**Mean nearest-neighbour distance, Debye temperature and formation energy of crystals of three elements**

The table lists mean nearest-neighbour distance, Debye temperature and formation energy for 7 crystals of three elements, calculated with PET-OMat-S in UPET.

```
crystal               mean nearest-neighbour distance (Å)  elastic Debye temperature (K)  formation energy (eV/atom)
InPd2Sn (P4/mmm)                                    2.889                         171.71                      -0.439
Hf3Ga3Mo2 (P6_3/mcm)                                2.710                         322.50                      -0.393
Ti3TaMn4 (C2/m)                                     2.584                         392.16                      -0.296
TiCuRu2 (P4/mmm)                                    2.613                         413.16                      -0.180
CoPdSi2 (P4mm)                                      2.357                         429.71                      -0.429
MoSiGe (Cmcm)                                       2.646                         581.29                      -0.273
NbCrC2 (P-6m2)                                      2.120                         794.31                      -0.030
```

Crystals with a larger mean nearest-neighbour distance mostly have a lower Debye temperature. The trend breaks for MoSiGe and Ti3TaMn4. Although the mean nearest-neighbour distance of MoSiGe is larger, at 2.646 Å against 2.584 Å, its Debye temperature of 581.29 K is higher than the 392.16 K of Ti3TaMn4.